## Data for crystals of space group P-3m1: band gap, density, Poisson's ratio and formation energy

Calculations with LDA in VASP were performed for 11 crystals of space group P-3m1, and the resulting band gap, density, Poisson's ratio and formation energy are collected in the table below.

| crystal | band gap (eV) | density (g/cm³) | Poisson's ratio | formation energy (eV/atom) |
|---|---|---|---|---|
| Be2CuAs2 | 0.0 | 5.6 | 0.332 | 0.0562 |
| Y3Mg2Tl | 0.0 | 5.7 | 0.282 | −0.2660 |
| LiAuSn2 | 0.0 | 8.7 | 0.319 | −0.3413 |
| Y3MgTl2 | 0.0 | 7.7 | 0.298 | −0.4311 |
| Ca3Tl2Cd | 0.0 | 6.8 | 0.265 | −0.5250 |
| Si2SeS3 | 0.8 | 3.5 | 0.216 | −0.6319 |
| CrWMo2N4 | 0.0 | 10.8 | 0.252 | −0.7934 |
| Sc2VN3 | 0.0 | 5.1 | 0.212 | −2.0312 |
| Mg2CdO3 | 2.2 | 5.7 | 0.272 | −2.4679 |
| Mg2ZnO3 | 3.3 | 4.9 | 0.260 | −2.6303 |
| Ca2MgO3 | 3.8 | 3.6 | 0.236 | −3.2521 |

In this set, the Poisson's ratio is highest for Be2CuAs2 and lowest for Sc2VN3, with values of 0.332 and 0.212. A higher Poisson's ratio tends to go with a higher formation energy in this table. An exception is found in Mg2CdO3 and Si2SeS3: Mg2CdO3 has the higher Poisson's ratio of the two (0.272 against 0.216), yet its formation energy is lower than that of Si2SeS3 (−2.4679 eV/atom against −0.6319 eV/atom). Another deviation is observed for Mg2ZnO3 relative to Sc2VN3. The Poisson's ratio of Mg2ZnO3 is higher (0.260 versus 0.212), whereas the formation energy of Mg2ZnO3, at −2.6303 eV/atom, is lower than that of Sc2VN3, at −2.0312 eV/atom. Although the Poisson's ratio of Si2SeS3 (0.216) is close to that of Sc2VN3 (0.212), their formation energy differs clearly: −0.6319 eV/atom against −2.0312 eV/atom. LDA usually gives volumes slightly smaller than measured, and hence densities slightly too high.